# Results for crystals of three elements: effective hole mass, band gap and effective electron mass

The table lists the calculated effective hole mass, band gap and effective electron mass of 10 crystals of three elements. All values were obtained with r2SCAN+D3(BJ) in GPAW. Structural relaxation was carried out with PBEsol before the calculations reported here.

```
crystal	hole mass (mₑ)	band gap (eV)	electron mass (mₑ)
Al3AsP2 (P3m1)	0.34	1.68	0.324
GaAgTe2 (I-42d)	0.16	0.75	0.076
Al2InAs3 (I-4m2)	0.21	1.61	0.100
Al4AsP3 (P-43m)	0.34	1.62	0.299
Li8Te3S (Pm-3m)	0.52	2.83	0.345
ZnGeO3 (R3c)	2.53	2.23	0.247
MgCd3S4 (P-4m2)	0.46	2.03	0.198
AlIn3O6 (Cm)	1.45	1.73	0.227
Al2BiAs (P-4m2)	0.14	0.59	0.080
Na2GeO3 (Cmc2_1)	3.40	3.69	0.433
```

With 0.433 mₑ, Na2GeO3 has the largest effective electron mass of all crystals in the table, whereas the effective electron mass of GaAgTe2 is smallest, at 0.076 mₑ. In general, a larger band gap is accompanied by a larger effective electron mass.

This trend is not followed by MgCd3S4 and Al4AsP3. For MgCd3S4, the band gap is 2.03 eV and the effective electron mass is 0.198 mₑ, while for Al4AsP3 they are 1.62 eV and 0.299 mₑ. Thus the band gap of MgCd3S4 is larger, but its effective electron mass is smaller. A similar band gap does not imply a similar effective electron mass, as the comparison of Al2InAs3 (1.61 eV, 0.100 mₑ) with Al4AsP3 (1.62 eV, 0.299 mₑ) shows.